# Table of elastic constant C12 and formation energy for crystals of three elements

Below are 19 crystals of three elements. For each one the elastic constant C12 and formation energy were calculated with PET-OMat-S, using UPET 0.3.1.

```
crystal      structure  C12 (GPa)  formation energy (eV/atom)
Fe2CoNi5        P4/mmm       53.1                       -0.08
YSc2N3           P-3m1       92.9                       -1.86
Sc2FeSe4        spinel       49.6                       -1.19
ScHfNi4          F-43m      123.3                       -0.50
NbMnBi2          P-3m1       43.9                        0.35
Al3NiAg2        P4/mmm       96.0                       -0.23
TaV2C3           P-62c      170.6                       -0.21
TlIr2Ge2         P-3m1      116.9                        0.09
CrAuSe2          P-3m1       66.5                       -0.16
Ta2AgSb3         P-4m2      108.5                        0.07
ZnIrP2             R3m      110.8                       -0.15
Li2InCu        Heusler       39.0                       -0.14
Mn6FeCu           Pm-3       35.7                        0.07
Co5Ag6Ir          P3m1      119.0                        0.31
Mg2SbCl           P3m1       80.3                       -0.86
InAg9Sn2         P-6m2       74.7                        0.05
Ti2NbN3         I4/mmm      227.9                       -1.48
Na3TaS4          I-43m       12.5                       -1.13
HfGaAu    half-Heusler      100.3                       -0.50
```

Compare the formation energy with the elastic constant C12. No clear pattern appears. The elastic constant C12 ranges from 12.5 GPa for Na3TaS4 to 227.9 GPa for Ti2NbN3.